# Crystals that contain boron: calculated minimum direct gaps

For 9 crystals that contain boron I calculated the minimum direct gaps with HSEsol, running the calculations in VASP. The results are in the table that follows. The crystal structures used here had already been relaxed with PBEsol. The mean atomic mass is given by the formula and does not depend on the calculations.

| crystal | structure | minimum direct gap (eV) | mean atomic mass (u) |
|---|---|---|---|
| GaBN2 | P3m1 | 4.733 | 27.14 |
| Sc5BN6 | P3m1 | 3.011 | 26.64 |
| AlBAs2 | R3m | 1.298 | 46.91 |
| AlBN2 | R3m | 5.196 | 16.45 |
| InBSbP | P3m1 | 1.170 | 69.59 |
| AlBN2 | P3m1 | 6.465 | 16.45 |
| GaInBP3 | P3m1 | 0.898 | 48.05 |
| SnBN2Cl | I-4m2 | 2.536 | 38.60 |
| InBN2 | P3m1 | 1.886 | 38.41 |

Crystals with a larger minimum direct gap mostly have a lower mean atomic mass. Compare GaBN2 with Sc5BN6. Although GaBN2 has the larger minimum direct gap, 4.733 eV against 3.011 eV, its mean atomic mass of 27.14 u is higher than that of Sc5BN6, 26.64 u. The minimum direct gap ranges from 0.898 eV for GaInBP3 to 6.465 eV for AlBN2 (P3m1). For AlBN2 (P3m1) 6.465 eV, GaBN2 4.733 eV, InBN2 1.886 eV, where one element is replaced by the next heavier member of its group, the minimum direct gap goes down every time.